# Crystals of the WC type compared by lattice parameter c and density

The table below lists the lattice parameter c and density of 13 crystals of the WC type, calculated with PW91 in GPAW 26.7.0.

<table>
<tr><th>crystal</th><th>c (Å)</th><th>density (g/cm³)</th></tr>
<tr><td>MgCd</td><td>4.749</td><td>5.164</td></tr>
<tr><td>WN</td><td>2.898</td><td>15.911</td></tr>
<tr><td>FeNi</td><td>4.134</td><td>8.395</td></tr>
<tr><td>TaN</td><td>2.897</td><td>14.821</td></tr>
<tr><td>NiCu</td><td>4.174</td><td>8.922</td></tr>
<tr><td>ZnCd</td><td>5.253</td><td>7.726</td></tr>
<tr><td>CoCu</td><td>4.263</td><td>8.805</td></tr>
<tr><td>MoN</td><td>2.847</td><td>8.989</td></tr>
<tr><td>CuPt</td><td>4.359</td><td>15.222</td></tr>
<tr><td>CrC</td><td>2.621</td><td>6.397</td></tr>
<tr><td>NbN</td><td>2.875</td><td>8.169</td></tr>
<tr><td>CuRh</td><td>4.339</td><td>10.321</td></tr>
<tr><td>InCd</td><td>5.484</td><td>7.455</td></tr>
</table>

Across these crystals, knowing the lattice parameter c says little about the density.